Here we look at 9 films with (0001) faces that contain titanium. For each one, the table gives the mean nearest-neighbour distance and density of states near the Fermi level, calculated with PBEsol using the unnamed plane-wave code.

| crystal | crystal structure | film | mean nearest-neighbour distance (Å) | DOS within 0.2 eV of the Fermi level (states/eV per atom) |
|---|---|---|---|---|
| Ti3Mn3Sn2(0001) | – | 8 Å, Ti at the surface | 2.527 | 0.944 |
| TiFeO3(0001) | R-3 | 9.2 Å | 1.891 | 0.445 |
| Ti20Al9Ga6(0001) | – | 11 Å, Ga at the surface | 2.707 | 0.942 |
| Ti20Al9In6(0001) | – | 11 Å, In at the surface | 2.721 | 1.057 |
| TiNbSi4(0001) | – | 9 Å, Ti at the surface | 2.559 | 0.732 |
| Ti(0001) | P6/mmm | 6.5 Å | 2.631 | 1.297 |
| Ti20Al9Si6(0001) | – | 11 Å, Si at the surface | 2.640 | 0.957 |
| Ti2O3(0001) | R-3c | 4.6 Å | 1.865 | 0.615 |
| Ti4Al3(0001) | P6_3/m | 11.2 Å | 2.713 | 1.017 |

In this table, a larger mean nearest-neighbour distance mostly comes with a higher density of states near the Fermi level. We should read this as a tendency, since not every pair of crystals follows it. One exception is given by Ti20Al9Ga6(0001) and Ti(0001), with values of mean nearest-neighbour distance of 2.707 Å and 2.631 Å and values of density of states near the Fermi level of 0.942 states/eV per atom and 1.297 states/eV per atom. Here the crystal with the larger mean nearest-neighbour distance, Ti20Al9Ga6(0001), has the lower density of states near the Fermi level. Among these crystals, the mean nearest-neighbour distance is largest for Ti20Al9In6(0001), where it reaches 2.721 Å. It is smallest for Ti2O3(0001), at 1.865 Å.